Point defects in crystals that contain indium: maximum shift of a host atom and defect formation energy

We ran MACE-MPA-0 calculations in MACE 0.3.16 for 15 point defects in crystals that contain indium and report their maximum shift of a host atom and defect formation energy in the following table.

| crystal | crystal structure | defect | max. shift of a host atom (Å) | defect formation energy (eV) |
|---|---|---|---|---|
| InAlN2 | P3m1 | Al-on-In antisite (site 2 of 4), cell of 48 atoms | 0.310 | -3.4 |
| InBiSe3 | – | In-on-Bi antisite, sheet, cell of 35 atoms | 0.152 | -0.3 |
| In4Se3S3 | R32 | H interstitial, cell of 31 atoms | 0.366 | 0.1 |
| InNi3 | Cu3Au type | Ni vacancy, cell of 31 atoms | 0.132 | 0.8 |
| GaInAsN | P3m1 | N vacancy, cell of 35 atoms | 0.482 | 0.9 |
| Ga3In4Sb3As4 | Cm | Ga vacancy (site 2 of 3), cell of 27 atoms | 0.456 | 1.6 |
| Ga3In2As5 | R3m | As vacancy (site 2 of 5), cell of 39 atoms | 0.517 | 1.6 |
| In2CO | R3m | In vacancy (next to 1 C and 3 O), cell of 27 atoms | 0.510 | 1.8 |
| AlGaIn2P4 | Pmm2 | Al vacancy, cell of 31 atoms | 0.107 | 3.3 |
| GaInO3 | P6_3/mmc | Ga interstitial, cell of 31 atoms | 1.720 | 3.6 |
| MgIn4CdO8 | F-43m | O vacancy (next to 1 Cd and 3 In), cell of 27 atoms | 0.553 | 4.3 |
| In2Si2O7 | C2/m | O vacancy (site 2 of 3), cell of 32 atoms | 0.335 | 5.5 |
| YSc2InN4 | R3m | Sc vacancy (site 1 of 2), cell of 31 atoms | 0.157 | 7.2 |
| MgAlInO4 | Imma | In vacancy, cell of 27 atoms | 0.091 | 7.6 |
| Al3InO6 | R3 | Al vacancy (site 1 of 3), cell of 39 atoms | 0.359 | 10.9 |

Of all entries, the Al vacancy in Al3InO6 has the highest defect formation energy (10.9 eV), while the Al-on-In antisite in InAlN2 has the lowest (-3.4 eV). For these crystals, knowing the defect formation energy tells you little about the maximum shift of a host atom. Keep in mind that these are neutral defects, and that their energies assume atoms are exchanged with the pure elements.